Density and lattice parameter a across crystals of space group I4/mmm

Table entries give the density and lattice parameter a for 7 crystals of space group I4/mmm. These values come from MS-PBEl calculations carried out in VASP. Mean atomic masses are taken from the formula of each crystal.

```
crystal   density (g/cm³)   a (Å)  mean atomic mass (u)
TaAl3                6.88  3.8491                 65.47
NbAl3                4.53  3.8469                 43.46
TaNi2Si2             9.30  3.5764                 70.90
WSi2                 9.89  3.2081                 80.00
V2In                 7.52  3.1949                 72.23
V2Ga                 6.88  3.1420                 57.20
V2Al                 5.02  3.1310                 42.96
```

The lattice parameter a ranges from 3.1310 Å for V2Al to 3.8491 Å for TaAl3. No clear trend connects the mean atomic mass with the lattice parameter a here. A mean lattice parameter a of 3.1560 Å is found for the 3 crystals that contain vanadium. The rest of the table gives a mean of 3.6201 Å. The lattice parameter a increases at every step of the series V2Al 3.1310 Å, V2Ga 3.1420 Å, V2In 3.1949 Å.